# The density and volume per atom of crystals that contain gold

Here we compare 8 crystals that contain gold by their density and volume per atom. The values are not measured but calculated, with optB88-vdW in CP2K. The mean atomic mass follows from the formula of each crystal and is not among the calculated results.

| crystal | mean atomic mass (u) | density (g/cm³) | volume per atom (Å³) |
|---|---|---|---|
| Mg2AgAu (Heusler) | 88 | 8.0 | 18.28 |
| Cs2AuSbCl6 (Fm-3m) | 80 | 4.3 | 31.04 |
| AuPt (P4/mmm) | 196 | 19.3 | 16.85 |
| AuSi (NiAs type) | 113 | 10.0 | 18.63 |
| Au2BrCl (P3m1) | 127 | 8.2 | 25.69 |
| Na2YAuCl6 (Fm-3m) | 54 | 3.1 | 29.55 |
| AuSnAs (C2) | 130 | 8.2 | 26.33 |
| AlAu (P4/nmm) | 112 | 10.7 | 17.42 |

On the whole, the volume per atom is smaller where the density is higher, though the tendency is not without exceptions. An exception is Au2BrCl: its density is higher than that of Mg2AgAu (8.2 g/cm³ against 8.0 g/cm³), yet its volume per atom is larger (25.69 Å³ against 18.28 Å³). Density follows directly from two quantities: the mean atomic mass and the volume per atom. Dividing the first, in u, by the second, in Å³, and multiplying by 1.6605 yields g/cm³. Of all the crystals listed, Cs2AuSbCl6 has the largest volume per atom (31.04 Å³) and AuPt the smallest (16.85 Å³).